I ran PBE+rVV10L calculations in VASP for 7 crystals that contain selenium and collected their band gap, volume per atom and density in the table below. I did not calculate the mean atomic mass. It is fixed by the formula of each crystal.

```
crystal          mean atomic mass (u)  band gap (eV)  volume per atom (Å³)  density (g/cm³)
MoSeS (R3m)                        69            0.9                19.380              5.9
Ti2SeS3 (P3m1)                     45            0.0                20.201              3.7
LiInSe2 (R-3m)                     70            0.8                21.688              5.4
Mo2TeSe3 (P3m1)                    93            0.7                21.872              7.0
WTeSe (P3m1)                      130            0.4                23.077              9.4
Mo2Te3Se (P3m1)                   109            0.6                24.227              7.5
Cd2TeSe (P4mm)                    108            0.0                27.578              6.5
```

On the whole, the density is higher where the mean atomic mass is higher. LiInSe2 and MoSeS go against this. LiInSe2 has the higher mean atomic mass of the two, 70 u compared with 69 u, but its density, 5.4 g/cm³, is lower than the 5.9 g/cm³ of MoSeS. Density is mean atomic mass divided by volume per atom. For LiInSe2 the mean atomic mass is higher than for MoSeS, but the volume per atom is larger still, 21.688 Å³ against 19.380 Å³. This outweighs the mass, so LiInSe2 comes out less dense. Mean density: 7.6 g/cm³ for the 4 crystals that contain tellurium, 5.0 g/cm³ for the others. The density ranges from 3.7 g/cm³ for Ti2SeS3 to 9.4 g/cm³ for WTeSe.